**Calculated change in volume per atom and distance to the site's neighbours for point defects in crystals that contain hafnium**

Here are 9 point defects in crystals that contain hafnium with their change in volume per atom and distance to the site's neighbours. The values come from PET-OMat-S calculations run in UPET.

```
crystal   crystal structure                      defect  change in volume (%)  mean distance to neighbours (Å)
Hf2Ag                I4/mmm                      10% Sc                   0.2                            3.105
ThHf2O6               P-31m                     2.78% N                   0.4                            2.229
ZrHf2CN                 R3m                     14.3% B                   0.7                            2.336
HfSiC2                 P3m1                     5.56% P                   3.0                            2.365
Hf4C3N                 R-3m                    6.25% Zr                   0.3                            2.342
HfCo2Si2             I4/mmm  Ge-doped, cell of 25 atoms                   0.9                            2.319
HfO2                 P2_1/c                       25% Y                   5.0                            2.293
HfN               rock salt                    6.25% Li                  -0.8                            2.262
HfWO5                  Pmma  Nb-doped, cell of 28 atoms                   1.4                            1.993
```

The change in volume per atom runs from -0.8 % for HfN with 6.25% Li up to 5.0 % for HfO2 with 25% Y. Sorting by distance to the site's neighbours tells little about change in volume per atom. The two look unrelated in this set. 3 of the crystals contain nitrogen. Their change in volume per atom averages 0.1 %, while the others come to 1.8 %.